Below are the longitudinal speed of sound, Debye temperature and linear thermal expansion coefficient at 300 K of 10 crystals that contain nickel. All values were calculated with PBEsol, using VASP 6.6.1.

| crystal | longitudinal speed of sound (km/s) | elastic Debye temperature (K) | linear thermal expansion at 300 K (×10⁻⁶/K) |
|---|---|---|---|
| LuNi2Sn (Heusler) | 4.267 | 280 | 14.7 |
| Lu3YNi4Sb4 (P-43m) | 4.566 | 325 | 10.3 |
| ZrInNi2 (Heusler) | 5.175 | 353 | 11.8 |
| Al4NiOs3 (Im-3m) | 5.649 | 423 | 7.7 |
| Ti4Ni3PtGe4 (P-43m) | 5.904 | 433 | 7.8 |
| Al2NiCu (R3m) | 5.938 | 441 | 16.2 |
| ScNi2 (cubic Laves) | 6.051 | 448 | 10.9 |
| ScHfNi4Si4 (Cmmm) | 6.217 | 457 | 9.2 |
| Al3Ni5 (Cmmm) | 6.559 | 515 | 10.8 |
| VNi3 (I4/mmm) | 6.691 | 541 | 9.5 |

Every crystal holds the same rank in the Debye temperature as in the longitudinal speed of sound.